We calculated the formation energy, volume per atom and band gap on the k-point mesh of 12 crystals that contain oxygen with PBE+U, using VASP 6.6.1, and collected the results in the table below. Gaps under 0.1 eV are given as zero.

\begin{tabular}{lrrrr}
\hline
crystal & structure & formation energy (eV/atom) & volume per atom (Å³) & gap on the k-point mesh (eV) \\
\hline
K2MnSi2O6 & C222\_1 & -2.77 & 15.63 & 2.93 \\
Rb2Nb4Co2O13 & C2/m & -2.63 & 14.80 & 1.95 \\
Sm3FeO6 & Cmc2\_1 & -3.35 & 14.63 & 2.90 \\
LaMnW2O8 & P-1 & -2.56 & 14.31 & 2.32 \\
Sr4CrMo2O12 & P1 & -2.68 & 13.72 & 1.35 \\
Mn2AlO3F & Pnma & -2.52 & 13.22 & 0.43 \\
V2FeGe2O8 & P2\_1/c & -2.18 & 12.07 & 2.11 \\
Li2CoBiO4 & Cm & -1.66 & 11.25 & 0.00 \\
Nb2Co2Ni2O9 & P-3c1 & -2.10 & 11.07 & 2.39 \\
CrNiSiO5 & C2/c & -2.25 & 11.06 & 0.58 \\
VRh2O6 & P4\_2/mnm & -1.68 & 10.54 & 0.00 \\
Li4AlCo3O8 & R-3m & -2.10 & 8.19 & 2.45 \\
\hline
\end{tabular}

K2MnSi2O6 has the largest volume per atom in the table, at 15.63 Å³. Li4AlCo3O8 has the smallest volume per atom, at 8.19 Å³. Ordering the crystals by rising volume per atom puts them roughly in order of falling formation energy.

Li2CoBiO4 and Li4AlCo3O8 are an exception. Li2CoBiO4 has a larger volume per atom than Li4AlCo3O8 (11.25 Å³ and 8.19 Å³), but a higher formation energy (-1.66 eV/atom and -2.10 eV/atom). The 3 crystals that contain manganese have a mean volume per atom of 14.39 Å³, the rest one of 11.93 Å³.